For 12 crystals of space group R3m that contain sulfur I computed the elastic constant C12, elastic constant C11 and elastic constant C13 with PET-OMat-S in UPET, and the results are collected in the table below.

| crystal | C12 (GPa) | C11 (GPa) | C13 (GPa) |
|---|---|---|---|
| CuGeTeS | 62.67 | 86.44 | 51.6 |
| CrAgSeS | 48.08 | 109.36 | 49.6 |
| NbInCS | 42.82 | 177.45 | 15.2 |
| BeCdSeS | 40.02 | 78.11 | 36.6 |
| Cd5Hg3SeS7 | 38.41 | 78.25 | 33.8 |
| BeHgS2 | 38.13 | 86.19 | 45.6 |
| Mg3ZnSe3S | 38.09 | 79.42 | 31.5 |
| LiCrSeS | 34.39 | 127.78 | 25.4 |
| NaCrSeS | 30.05 | 113.74 | 28.9 |
| CdGeTeS | 27.87 | 63.22 | 5.8 |
| KCrSeS | 25.33 | 99.36 | 26.3 |
| KScTeS | 21.23 | 72.39 | 21.6 |

The elastic constant C13 is highest for CuGeTeS, at 51.6 GPa, and lowest for CdGeTeS, at 5.8 GPa. There is a general tendency for the elastic constant C12 to be higher where the elastic constant C13 is higher, with some exceptions.

The trend breaks for Mg3ZnSe3S relative to NbInCS, where a higher elastic constant C13 (31.5 GPa rather than 15.2 GPa) comes with an elastic constant C12 that is lower, namely 38.09 GPa rather than 42.82 GPa. A further case that does not fit is KScTeS compared with CdGeTeS: even with the higher elastic constant C13 of the two, 21.6 GPa against 5.8 GPa, KScTeS shows a lower elastic constant C12 of 21.23 GPa, while CdGeTeS sits at 27.87 GPa. In the sequence LiCrSeS 25.4 GPa, NaCrSeS 28.9 GPa, KCrSeS 26.3 GPa, the elastic constant C13 changes direction along the way rather than moving one way throughout.